Calculated shortest interatomic distances of crystals of the CsCl type

For 10 crystals of the CsCl type, the table lists shortest interatomic distances as calculated at the PBE level in the unnamed plane-wave code. Unlike the other columns, the mean atomic mass is fixed by the formula.

| crystal | mean atomic mass (u) | shortest distance (Å) |
|---|---|---|
| CoO | 37.47 | 2.27 |
| NaI | 74.95 | 3.52 |
| TlCl | 119.91 | 3.38 |
| AlRu | 64.03 | 2.60 |
| NbP | 61.94 | 2.69 |
| TlAs | 139.65 | 3.19 |
| LaP | 84.94 | 3.15 |
| SiGe | 50.36 | 2.82 |
| FeCo | 57.39 | 2.46 |
| TiS | 39.96 | 2.65 |

As a rule, a higher mean atomic mass goes with a larger shortest interatomic distance in this table, with some exceptions. AlRu goes against this. Its mean atomic mass is higher than that of SiGe (64.03 u against 50.36 u), yet its shortest interatomic distance is smaller (2.60 Å against 2.82 Å). I find the largest value of shortest interatomic distance for NaI, 3.52 Å, and the smallest for CoO, 2.27 Å.